A comparison of surface energy, density of states near the Fermi level and net spin moment per atom across films that contain nickel

This table collects calculated surface energy, density of states near the Fermi level and net spin moment per atom for 9 films that contain nickel. The calculations were carried out in the unnamed plane-wave code with PBEsol.

| crystal | crystal structure | film | surface energy (J/m²) | DOS within 0.2 eV of the Fermi level (states/eV per atom) | net moment per atom (μB) |
|---|---|---|---|---|---|
| Ni4Pd(10-11) | R-3m | 6.6 Å | 2.3 | 1.661 | 0.623 |
| Co2NiMo2(110) | I4/mmm | 5.5 Å | 3.0 | 1.418 | 0.626 |
| CoNiPd(11-20) | P3m1 | 3.9 Å | 2.3 | 1.393 | 1.033 |
| Co2Ni2Pt(11-20) | R3m | 6.4 Å | 2.4 | 1.386 | 1.083 |
| MnNi3(311) | Cu3Au type | 5.3 Å | 2.8 | 1.354 | 1.350 |
| FeNi3(311) | Cu3Au type | 5.3 Å | 2.9 | 1.118 | 1.251 |
| Fe4Ni(100) | C2/m | 5.7 Å | 3.2 | 1.080 | 2.297 |
| FeNi(10-10) | R-3m | 5.0 Å | 2.7 | 1.080 | 1.742 |
| NiCu2Pt(010) | Cm | 6.6 Å | 2.2 | 0.975 | 0.146 |

There is a general tendency for the surface energy to be higher where the net spin moment per atom is larger. FeNi(10-10) goes against this. Its net spin moment per atom is larger than that of Co2NiMo2(110) (1.742 μB against 0.626 μB), yet its surface energy is lower (2.7 J/m² against 3.0 J/m²).